The 8 crystals of four elements in the table are listed with their longitudinal speed of sound, Debye temperature, elastic constant C44 and maximum zone-centre phonon frequency without LO shift. These were obtained from calculations with MACE-MPA-0 in MACE.

```
crystal     structure  longitudinal speed of sound (km/s)  elastic Debye temperature (K)  C44 (GPa)  max. phonon at Γ, no LO shift (cm⁻¹)
Ba2TaAlO6       Fm-3m                                6.21                          500.3     124.96                                 742.2
FeCo3Ni3Pd       P4mm                                5.83                          461.9     122.89                                 234.9
Ti3V3Si2Ge      P-62m                                6.83                          520.8     107.29                                 365.6
MgAl4HgO8       F-43m                                7.14                          562.0      97.11                                 806.4
Nb3CoAgMo3         R3                                5.37                          347.1      88.97                                 209.1
MgGeSn2O6          R3                                5.67                          390.9      41.60                                 598.2
Cd3HgSeS3        P3m1                                3.50                          181.4      12.24                                 266.7
MnCu2PbS4       I-42m                                3.63                          161.3       9.61                                 311.1
```

Crystals with a higher Debye temperature mostly have a higher elastic constant C44 as well. MgAl4HgO8 and Ba2TaAlO6 run against this tendency. MgAl4HgO8 has the higher Debye temperature, 562.0 K against 500.3 K, but its elastic constant C44, 97.11 GPa, is lower than the 124.96 GPa of Ba2TaAlO6.